### Longitudinal speed of sound, density of states near the Fermi level and transverse speed of sound across crystals of three elements, as calculated

Using PBEsol as implemented in the unnamed plane-wave code, we computed the longitudinal speed of sound, density of states near the Fermi level and transverse speed of sound of 13 crystals of three elements, and the table shows them side by side.

```
crystal   structure  longitudinal speed of sound (km/s)  DOS within 0.2 eV of the Fermi level (states/eV per atom)  transverse speed of sound (km/s)
KDyTe2         R-3m                               2.986                                                       1.67                              1.68
In3AsN2       I-4m2                               4.531                                                       0.18                              2.04
AlCuRu2     Heusler                               6.218                                                       1.18                              3.28
Y3InN         Pm-3m                               5.554                                                       0.38                              3.39
ScWO4          Cmmm                               6.857                                                       0.34                              3.54
Hf3CN2        P-3m1                               6.156                                                       0.27                              3.68
Ti3TaSi4       Pmm2                               6.790                                                       0.46                              3.89
Ti3MoSi4       Pmm2                               7.257                                                       0.51                              3.97
TaMoN2        P-6m2                               7.165                                                       0.45                              4.03
Ti3NbSi4       Pmm2                               7.476                                                       0.49                              4.26
TaSi3C4        P3m1                               8.023                                                       0.31                              4.51
TiVC         P4/nmm                               8.451                                                       0.77                              4.79
Ti4C3N        Pm-3m                              10.378                                                       0.22                              6.35
```

In3AsN2 has the lowest density of states near the Fermi level in the set, 0.18 states/eV per atom, while that of KDyTe2 is the highest, at 1.67 states/eV per atom. In this table, transverse speed of sound and density of states near the Fermi level show no clear relation. Among the 5 crystals that contain nitrogen, the mean density of states near the Fermi level is 0.30 states/eV per atom, compared with 0.72 states/eV per atom among the others.